**Calculated band gap, electron affinity and ionisation energy for films with (110) faces**

Recorded below are the band gap, electron affinity and ionisation energy of 7 films with (110) faces. Every value was calculated with RPBE using SIESTA. The structures used here come from an earlier relaxation carried out with PBE.

| crystal | crystal structure | film | band gap (eV) | electron affinity (eV) | ionisation energy (eV) |
|---|---|---|---|---|---|
| ZrSiO4(110) | I4_1/amd | 7.1 Å | 4.03 | 3.518 | 7.54 |
| Si2N2O(110) | Cmc2_1 | 18.9 Å | 3.70 | 2.885 | 6.59 |
| LiCuO(110) | I4/mmm | 12.0 Å | 1.68 | 2.168 | 3.84 |
| GaInN2(110) | I-42d | 3.4 Å | 1.61 | 3.651 | 5.26 |
| GaCuSe2(110) | I-42d | 8.0 Å | 1.20 | 3.859 | 5.06 |
| AlCuSe2(110) | I-42d | 6.0 Å | 0.80 | 4.549 | 5.35 |
| GeSn(110) | zinc blende | 11.0 Å, H-capped | 0.46 | 3.927 | 4.38 |

The largest band gap belongs to ZrSiO4(110) (4.03 eV) and the smallest to GeSn(110) (0.46 eV). Sorting the table by band gap shows the electron affinity decreasing for the most part.

ZrSiO4(110) and LiCuO(110) do not fit the pattern. With 4.03 eV, ZrSiO4(110) has a larger band gap than LiCuO(110) with 1.68 eV, yet the electron affinity of ZrSiO4(110) (3.518 eV) is larger than that of LiCuO(110) (2.168 eV). The 3 crystals that contain oxygen have a mean band gap of 3.14 eV, the remainder one of 1.02 eV.